For 11 crystals of space group P6_3/mmc, the table gives the mean nearest-neighbour distance, density and maximum zone-centre phonon frequency without LO shift as calculated with PET-OMat-S in UPET. Unlike the other values, the mean atomic mass follows directly from the formula.

| crystal | mean nearest-neighbour distance (Å) | density (g/cm³) | mean atomic mass (u) | max. phonon at Γ, no LO shift (cm⁻¹) |
|---|---|---|---|---|
| CsCuI3 | 3.07 | 4.9 | 115.4 | 118.21 |
| Li3Mg | 3.04 | 0.9 | 11.3 | 322.82 |
| SrAuAs | 2.87 | 7.8 | 119.8 | 150.27 |
| Pd | 2.78 | 11.5 | 106.4 | 209.31 |
| Mg2PtPb | 2.74 | 8.9 | 112.7 | 285.88 |
| Ni | 2.48 | 9.0 | 58.7 | 298.12 |
| HfNb2C | 2.44 | 9.6 | 94.1 | 578.65 |
| Ga2CS | 2.30 | 5.6 | 45.9 | 455.56 |
| TaW2C2 | 2.15 | 15.0 | 114.5 | 659.64 |
| SrTiO3 | 2.10 | 4.8 | 36.7 | 829.07 |
| YbC6 | 1.61 | 5.8 | 35.0 | 1485.92 |

YbC6 shows the highest maximum zone-centre phonon frequency without LO shift in the table, at 1485.92 cm⁻¹, while CsCuI3 has the lowest, at 118.21 cm⁻¹. As a rule, where the maximum zone-centre phonon frequency without LO shift is higher, the mean nearest-neighbour distance is smaller.

One departure is seen for Li3Mg, whose maximum zone-centre phonon frequency without LO shift of 322.82 cm⁻¹ is higher than the 209.31 cm⁻¹ of Pd, while its mean nearest-neighbour distance of 3.04 Å is larger than the 2.78 Å of Pd. For the 4 crystals that contain carbon, the mean maximum zone-centre phonon frequency without LO shift is 794.94 cm⁻¹. For all others it is 316.24 cm⁻¹.